We have now completed PET-OMat-S calculations in UPET for 12 crystals that contain tungsten, and the table below gives the resulting Young's modulus, volume per atom and transverse speed of sound for each of them.

```
crystal	Young's modulus (GPa)	volume per atom (Å³)	transverse speed of sound (km/s)
Co3W3Si2GeSn (Pm)	141.4	14.8	2.169
NiPt3W (Cm)	258.2	14.7	2.274
Ta2W3Mo (Cmm2)	248.6	16.7	2.364
Ti2CoW (P4/mmm)	163.4	14.6	2.516
TaNbWMo3 (Cmm2)	224.6	16.6	2.596
NbW8 (I4/mmm)	326.8	16.4	2.666
CrW4MoN6 (P1)	356.1	10.0	3.171
HfWMo2N2 (P4mm)	350.7	12.6	3.267
NbW2CN2 (Cm)	350.6	11.3	3.305
ZrWN2 (Imm2)	475.4	11.2	4.154
Cr2W3MoN6 (R3)	547.5	9.5	4.270
Cr2WMoN4 (P3m1)	462.0	9.3	4.370
```

There is a general tendency for the Young's modulus to be higher where the transverse speed of sound is higher, even if not every crystal follows it. This tendency does not hold everywhere. Ti2CoW has a higher transverse speed of sound than NiPt3W (2.516 km/s against 2.274 km/s), yet its Young's modulus of 163.4 GPa is lower than the 258.2 GPa of NiPt3W. If we group together the 6 crystals that contain nitrogen, their mean transverse speed of sound comes to 3.756 km/s, while the other crystals average 2.431 km/s. The transverse speed of sound ranges from 2.169 km/s for Co3W3Si2GeSn up to 4.370 km/s for Cr2WMoN4.

Whether each of these crystals can be prepared is not something the calculations can answer, and a number of them exist only on paper.